Below are 16 tellurium vacancies with their gap between filled and empty levels, outward shift of the neighbours and maximum shift of a host atom, all computed with PBE using VASP 6.6.1.

```
crystal        crystal structure                                                                   defect  gap between filled and empty levels (eV)  mean outward shift of neighbours (Å)  max. shift of a host atom (Å)
Cd2HgTe3                   I-4m2                     Te vacancy (next to 2 Cd and 2 Hg), cell of 29 atoms                                      0.61                                -0.206                           2.41
MgZnCdTe3                   P3m1                     Te vacancy (next to 1 Cd and 3 Zn), cell of 23 atoms                                      1.13                                -0.044                           1.29
Mg3Cd3Te5Se                 P3m1                               Te vacancy (site 1 of 5), cell of 35 atoms                                      0.90                                -0.437                           1.13
ZnCdTe2                      R3m                     Te vacancy (next to 3 Cd and 1 Zn), cell of 27 atoms                                      1.17                                -0.386                           0.78
Cd2TeSe                     P3m1   Te vacancy, +1.5% biaxial strain in the (0001) plane, cell of 35 atoms                                      0.61                                -0.338                           0.78
SnTe                   rock salt                                             Te vacancy, cell of 31 atoms                                      0.27                                -0.176                           0.60
MgTe                      Cmc2_1  Te vacancy, +1.5% biaxial strain in the (10-10) plane, cell of 31 atoms                                      1.58                                -0.339                           0.50
Sn3Te2S                    P-3m1                                             Te vacancy, cell of 23 atoms                                      0.12                                -0.152                           0.50
In2TeC                       R3m                                             Te vacancy, cell of 27 atoms                                      0.16                                -0.221                           0.44
BiSbTe2S                       –              Te vacancy (next to 1 Bi and 2 Sb), sheet, cell of 19 atoms                                      0.67                                -0.166                           0.40
Bi2Te2S                        –                                      Te vacancy, sheet, cell of 34 atoms                                      0.78                                -0.154                           0.37
Bi2Sb2Te2SeS3                  –              Te vacancy (next to 2 Bi and 4 Sb), sheet, cell of 19 atoms                                      0.00                                -0.121                           0.32
SnBiSbTe4                      –              Te vacancy (next to 3 Sb and 3 Sn), sheet, cell of 27 atoms                                      0.11                                -0.110                           0.29
PdTe2                       Pa-3                                             Te vacancy, cell of 23 atoms                                      0.00                                 0.017                           0.20
GeSb4Te4                   P-3m1                               Te vacancy (6-fold site), cell of 35 atoms                                      0.02                                -0.038                           0.20
Mg7Te6Se                    R-3m                               Te vacancy (site 2 of 3), cell of 41 atoms                                      0.00                                 0.123                           0.13
```

A larger outward shift of the neighbours generally goes with a smaller gap between filled and empty levels here, though not in every case. The tendency fails for the Te vacancy in MgZnCdTe3 compared with the Te vacancy in In2TeC. Its outward shift of the neighbours is larger (-0.044 Å against -0.221 Å), but its gap between filled and empty levels is larger (1.13 eV against 0.16 eV). The outward shift of the neighbours ranges from -0.437 Å for the Te vacancy in Mg3Cd3Te5Se to 0.123 Å for the Te vacancy in Mg7Te6Se. With almost equal outward shifts of the neighbours, -0.152 Å for the Te vacancy in Sn3Te2S and -0.154 Å for the Te vacancy in Bi2Te2S, the two crystals still differ clearly in gap between filled and empty levels: 0.12 eV against 0.78 eV. Mean outward shift of the neighbours: -0.282 Å for the 5 crystals that contain cadmium, -0.122 Å for the remaining ones.